### Survey of crystals of the CsCl type with respect to Fermi velocity and net spin moment per atom

The table below lists the Fermi velocity and net spin moment per atom of 6 crystals of the CsCl type, calculated with SCAN in GPAW. Prior to these calculations, all structures were relaxed with PBE. The mean atomic mass requires no calculation of the crystal, as it is fixed by the chemical formula.

| crystal | mean atomic mass (u) | mean Fermi velocity (×10⁵ m/s) | net moment per atom (μB) |
|---|---|---|---|
| FeCo | 57.39 | 6.66 | 2.4 |
| FePt | 125.46 | 3.81 | 1.8 |
| FePd | 81.13 | 3.60 | 1.8 |
| CoPt | 127.01 | 4.84 | 1.2 |
| TiCo | 53.40 | 4.51 | 0.4 |
| FeNi | 57.27 | 3.23 | 1.9 |

Sorting the crystals by net spin moment per atom does not bring out any consistent trend in the Fermi velocity. Of the crystals in the table, FeCo has the largest net spin moment per atom at 2.4 μB, and TiCo the smallest at 0.4 μB.